# Crystals of two elements: shear modulus, volume per atom and elastic constant C12

For 9 crystals of two elements I ran PET-MAD-S 1.6 calculations in UPET. The table shows the resulting shear modulus, volume per atom and elastic constant C12.

```
crystal            shear modulus (GPa)  volume per atom (Å³)  C12 (GPa)
TaGe (I4_1md)                   112.93                  17.7        160
WO3 (P6/mmm)                    111.93                  14.9         90
Nb4Al3 (P6/mmm)                 104.88                  16.7         92
LaN (rock salt)                  76.35                  17.9         78
HfC (zinc blende)                52.09                  15.9        126
Si7Sn (I-42m)                    48.20                  21.7         56
MgPd (CsCl type)                 30.72                  15.7         85
AlSb (wurtzite)                  27.20                  29.5         37
WSe3 (ReO3 type)                 22.73                  29.2         31
```

I see a tendency for a higher shear modulus to come with a higher elastic constant C12, with a few entries that don't follow it. It doesn't hold for every pair. For WO3 I get a shear modulus of 111.93 GPa and an elastic constant C12 of 90 GPa, for HfC a shear modulus of 52.09 GPa and an elastic constant C12 of 126 GPa, so WO3 has the higher shear modulus but its elastic constant C12 is lower. The shear modulus ranges from 22.73 GPa for WSe3 up to 112.93 GPa for TaGe. I find almost equal shear modulus values for TaGe and WO3, 112.93 GPa and 111.93 GPa, but a clear gap in the elastic constant C12, 160 GPa against 90 GPa.